The following table reports calculated density, minimum direct gap and mean nearest-neighbour distance for 18 crystals of space group Immm, obtained with LDA in VASP.

| crystal | density (g/cm³) | minimum direct gap (eV) | mean nearest-neighbour distance (Å) |
|---|---|---|---|
| Zr2GeO6 | 6.4 | 1.00 | 2.098 |
| Sc3In2N5 | 6.3 | 0.97 | 2.223 |
| YF3 | 4.3 | 7.15 | 2.213 |
| Mg4HgO5 | 6.2 | 1.71 | 2.072 |
| Sc2AlN3 | 4.4 | 1.42 | 2.111 |
| AlGa2N3 | 6.5 | 1.47 | 2.051 |
| Sc4InN5 | 5.4 | 0.66 | 2.204 |
| Sc2GaN3 | 5.4 | 1.60 | 2.151 |
| Zr2HfO6 | 8.0 | 3.59 | 2.165 |
| Sc2InN3 | 6.0 | 1.53 | 2.206 |
| Zr2TiO6 | 6.0 | 1.82 | 2.099 |
| Si3GeO8 | 4.9 | 3.90 | 1.773 |
| CaMg4O5 | 3.6 | 4.42 | 2.086 |
| Sc6InN7 | 5.1 | 0.33 | 2.206 |
| SiGe2SnO8 | 6.0 | 2.07 | 1.846 |
| Hf3GeO8 | 8.9 | 2.24 | 1.966 |
| K2PtS2 | 5.0 | 1.83 | 2.673 |
| GaO | 5.5 | 1.97 | 1.939 |

- The density ranges from 3.6 g/cm³ for CaMg4O5 to 8.9 g/cm³ for Hf3GeO8.
- The minimum direct gap and the density vary largely independently of one another in the present data.
- The 3 crystals that contain zirconium have a mean density of 6.8 g/cm³, compared with 5.6 g/cm³ for the remaining crystals.